Arsenic-doped crystals that contain phosphorus: distance to the site's neighbours, gap between filled and empty levels and change in volume per atom

This table gives calculated values of the distance to the site's neighbours, gap between filled and empty levels and change in volume per atom for 14 arsenic-doped crystals that contain phosphorus. The calculations used r2SCAN as implemented in the unnamed code.

| crystal | crystal structure | defect | mean distance to neighbours (Å) | gap between filled and empty levels (eV) | change in volume (%) |
|---|---|---|---|---|---|
| AlIn5Sb2P4 | P3m1 | As-doped, cell of 36 atoms | 2.5985 | 0.00 | −1.27 |
| Ga2InP3 | Cm | As-doped, −3.6% biaxial strain in the (11-20) plane, cell of 24 atoms | 2.4702 | 1.12 | 0.55 |
| InP | zinc blende | As-doped, cell of 32 atoms | 2.6223 | 0.96 | 0.62 |
| In2PN | P-4m2 | As-doped, cell of 32 atoms | 2.5564 | 0.00 | 0.65 |
| GaInP2 | Cm | As-doped, cell of 36 atoms | 2.4522 | 0.78 | 0.68 |
| MgGeP2 | I-42d | As-doped, cell of 32 atoms | 2.5044 | 1.71 | 0.68 |
| In5Sb2P3 | Imm2 | As-doped, cell of 30 atoms | 2.6537 | 0.00 | 0.72 |
| GaAlP2 | R3m | As-doped, cell of 28 atoms | 2.4181 | 0.93 | 0.86 |
| CdGeP2 | I-42d | As-doped, cell of 32 atoms | 2.4155 | 0.00 | 0.94 |
| Cu3PSe4 | I-42m | As-doped, cell of 32 atoms | 2.4212 | 0.00 | 1.22 |
| GaP | zinc blende | As-doped, cell of 32 atoms | 2.5157 | 0.69 | 1.45 |
| CuPN2 | I-42d | As-doped, cell of 40 atoms | 1.7888 | 2.02 | 1.49 |
| KPH2O4 | Fdd2 | As-doped, cell of 32 atoms | 1.6959 | 5.56 | 2.04 |
| Mg2PN3 | Cmc2_1 | As-doped, cell of 36 atoms | 2.1621 | 3.15 | 6.32 |

- There is a tendency for the distance to the site's neighbours to be smaller where the change in volume per atom is larger.
- One counterexample is As-doped In5Sb2P3, whose change in volume per atom of 0.72 % is larger than that of As-doped Ga2InP3 (0.55 %), although its distance to the site's neighbours, 2.6537 Å, is larger than the 2.4702 Å of As-doped Ga2InP3.
- Of the crystals listed, 6 contain indium. Their mean distance to the site's neighbours is 2.5589 Å, while that of the others is 2.2402 Å.